Crystals that contain tantalum: longitudinal speed of sound, transverse speed of sound and mean nearest-neighbour distance

For 18 crystals that contain tantalum, longitudinal speed of sound, transverse speed of sound and mean nearest-neighbour distance were calculated with EAM using LAMMPS. The results are given below.

| crystal | structure | longitudinal speed of sound (km/s) | transverse speed of sound (km/s) | mean nearest-neighbour distance (Å) |
|---|---|---|---|---|
| TaCo3Ni3Mo | Pm | 4.242 | 2.043 | 2.5033 |
| Ta3AlCo8 | C2/m | 5.059 | 2.364 | 2.5557 |
| TaCo6Mo | P4/mmm | 4.937 | 2.269 | 2.5833 |
| TiTaFe2 | Heusler | 4.854 | 2.342 | 2.6168 |
| TaPtMo2 | P4_2/mmc | 5.088 | 2.561 | 2.6174 |
| TaW7 | P-4m2 | 4.847 | 2.628 | 2.6294 |
| Ta2W4Mo | R-3m | 4.933 | 2.644 | 2.7323 |
| TaWMo4 | Cmme | 5.684 | 3.008 | 2.7357 |
| Ta2Mo3 | R-3m | 5.260 | 2.739 | 2.7380 |
| TaW6 | C2/m | 5.024 | 2.738 | 2.7391 |
| Ta2WMo2 | C2/m | 5.084 | 2.643 | 2.7525 |
| TiTaW6 | Pmmm | 5.026 | 2.742 | 2.7562 |
| TaMo2 | CdI2 type | 5.498 | 2.856 | 2.7577 |
| TaWMo2 | Heusler | 5.327 | 2.809 | 2.7647 |
| Ta5W4Mo | P4/mmm | 4.639 | 2.407 | 2.7917 |
| Ta7W | P2/m | 4.240 | 2.106 | 2.8174 |
| ZrTaMo | Cmmm | 4.921 | 2.431 | 2.8181 |
| TiTa | Cmmm | 4.372 | 2.144 | 2.8372 |

TaWMo4 has the highest longitudinal speed of sound, at 5.684 km/s. Ta7W has the lowest, at 4.240 km/s. The data show a tendency for longitudinal speed of sound to increase with transverse speed of sound: entries with a higher transverse speed of sound mostly have a higher longitudinal speed of sound. TaW7 and Ta3AlCo8 do not follow this tendency. TaW7 has the higher transverse speed of sound (2.628 km/s against 2.364 km/s), but its longitudinal speed of sound is lower (4.847 km/s against 5.059 km/s). A second exception is TaW6 against TaPtMo2: the transverse speed of sound of TaW6 is higher (2.738 km/s against 2.561 km/s), yet its longitudinal speed of sound is lower (5.024 km/s against 5.088 km/s).